**Calculated lattice parameter a and product of resistivity and mean free path of crystals with the antifluorite structure**

This table collects calculated lattice parameter a and product of resistivity and mean free path for 16 crystals with the antifluorite structure. The calculations were carried out in the unnamed plane-wave code with r2SCAN.

| crystal | a (Å) | resistivity × mean free path (×10⁻¹⁶ Ω m²) |
|---|---|---|
| In2Cd | 6.8717 | 10.2 |
| Mg2Sb | 6.8644 | 9.5 |
| Mg2Cd | 6.7028 | 10.1 |
| In2Ag | 6.6148 | 10.1 |
| Mg2Zn | 6.4142 | 9.3 |
| In2Pt | 6.4040 | 9.6 |
| In2Rh | 6.3208 | 9.0 |
| Zn2Au | 6.0202 | 8.3 |
| Ir2Sb | 6.0201 | 10.6 |
| Al2Pt | 5.9041 | 8.2 |
| Al2Cu | 5.7348 | 9.2 |
| Ir2P | 5.5480 | 9.2 |
| Rh2P | 5.5068 | 9.7 |
| Ir2N | 5.3332 | 7.0 |
| Ir2B | 5.3014 | 3.6 |
| Co2P | 5.1059 | 8.1 |

The product of resistivity and mean free path is largest for Ir2Sb, at 10.6 ×10⁻¹⁶ Ω m², and smallest for Ir2B, at 3.6 ×10⁻¹⁶ Ω m². There is a general tendency for the lattice parameter a to be larger where the product of resistivity and mean free path is larger. Ir2Sb goes against this. Its product of resistivity and mean free path is larger than that of Mg2Sb (10.6 ×10⁻¹⁶ Ω m² against 9.5 ×10⁻¹⁶ Ω m²), yet its lattice parameter a is smaller (6.0201 Å against 6.8644 Å).